The following table presents the entropy at 298 K, Young's modulus and lattice parameter a of 14 crystals of space group P-43m that contain tellurium, as calculated with PBEsol using VASP.

```
crystal   entropy at 298 K (J/(K·mol of atoms))  Young's modulus (GPa)  a (Å)
CdHg3Te4                                  51.71                   37.4   6.51
Mg3HgTe4                                  42.50                   32.5   6.46
Hg4Te3Se                                  52.59                   37.0   6.43
BeHg3Te4                                  46.46                   46.8   6.28
BeCd3Te4                                  42.25                   47.2   6.27
Zn3HgTe4                                  43.91                   53.6   6.18
Cd4TeS3                                   39.35                   44.4   6.00
Zn3BeTe4                                  37.25                   70.0   5.96
NbCu3Te4                                  38.88                   58.8   5.86
Be3HgTe4                                  33.01                   72.5   5.85
ZnBe3Te4                                  29.99                   87.4   5.73
Zn4Te3O                                   38.91                   49.5   5.69
Zn4TeS3                                   32.61                   81.0   5.54
Be4TeS3                                   18.27                  139.2   5.04
```

The entropy at 298 K and the Young's modulus vary largely in opposite directions: a higher entropy at 298 K usually coincides with a lower Young's modulus. A counterexample is provided by Zn3HgTe4 and Cd4TeS3. With an entropy at 298 K of 43.91 J/(K·mol of atoms), Zn3HgTe4 exceeds the 39.35 J/(K·mol of atoms) of Cd4TeS3 in this respect, yet its Young's modulus is higher: 53.6 GPa, as opposed to 44.4 GPa for Cd4TeS3.

Among the crystals in the table, 3 contain sulfur. Their mean Young's modulus is 88.2 GPa, compared with 53.9 GPa for the remainder. The highest Young's modulus in the table belongs to Be4TeS3, with 139.2 GPa. The lowest Young's modulus is that of Mg3HgTe4, with 32.5 GPa.